We calculated the gap between filled and empty levels, distance to the site's neighbours and change in volume per atom for 7 rhenium-doped crystals using r2SCAN in the unnamed plane-wave code, and the results are gathered in the table.

| crystal | crystal structure | defect | gap between filled and empty levels (eV) | mean distance to neighbours (Å) | change in volume (%) |
|---|---|---|---|---|---|
| GaP | zinc blende | Re-doped, cell of 32 atoms | 0.939 | 2.292 | −0.2 |
| In2S3 | R-3c | Re-doped, cell of 30 atoms | 0.000 | 2.409 | −1.7 |
| MgO | rock salt | Re-doped, cell of 54 atoms | 0.000 | 2.185 | 0.7 |
| TaInO4 | P2/c | Re-doped, cell of 24 atoms | 0.695 | 1.974 | −0.2 |
| AlAs | zinc blende | Re-doped, cell of 54 atoms | 0.508 | 2.417 | 0.0 |
| SiO2 | P4_2/mnm | Re-doped, cell of 48 atoms | 0.574 | 1.946 | 2.6 |
| LiNbO3 | R3c | Re-doped, cell of 40 atoms | 0.081 | 1.962 | −0.7 |

In this table the change in volume per atom and the gap between filled and empty levels show no clear relation to each other.